The table lists 11 films that contain gallium with their electron affinity, ionisation energy and minimum direct gap, calculated with HSE06@PBE in GPAW. The geometries come from an earlier relaxation with r2SCAN.

```
crystal          crystal structure    film  electron affinity (eV)  ionisation energy (eV)  minimum direct gap (eV)
AlGaO3(010)                     Cc   8.4 Å                    3.55                    8.46                     4.96
AgGaS2(110)                  I-42d   6.1 Å                    3.72                    6.76                     3.04
Li3Al2GaO6(010)               C2/m   4.3 Å                    2.62                    6.72                     4.10
Ga5As3P2(100)                 Imm2   3.9 Å                    3.40                    5.80                     2.40
GaP(110)               zinc blende  17.5 Å                    3.98                    5.73                     2.42
GaInP2(11-20)                  R3m   8.0 Å                    3.68                    5.70                     2.25
Al2GaSb2As(100)               Imm2   4.3 Å                    3.41                    5.58                     2.29
CsGaS2(001)                   C2/c   5.5 Å                    1.68                    5.58                     3.91
AlGa2As3(100)                 Imm2   6.0 Å                    4.61                    5.55                     1.44
Ga2InP3(10-10)              P6_3mc   6.8 Å                    3.57                    5.54                     1.98
GaAlAs2(11-20)                 R3m   8.1 Å                    3.78                    5.52                     2.16
```

The ionisation energy ranges from 5.52 eV for GaAlAs2(11-20) to 8.46 eV for AlGaO3(010). The minimum direct gap and the ionisation energy tend to rise together: a larger minimum direct gap usually means a higher ionisation energy. CsGaS2(001) and Ga5As3P2(100) go against this tendency: CsGaS2(001) has the larger minimum direct gap (3.91 eV against 2.40 eV), yet its ionisation energy, 5.58 eV, is lower than that of Ga5As3P2(100), 5.80 eV.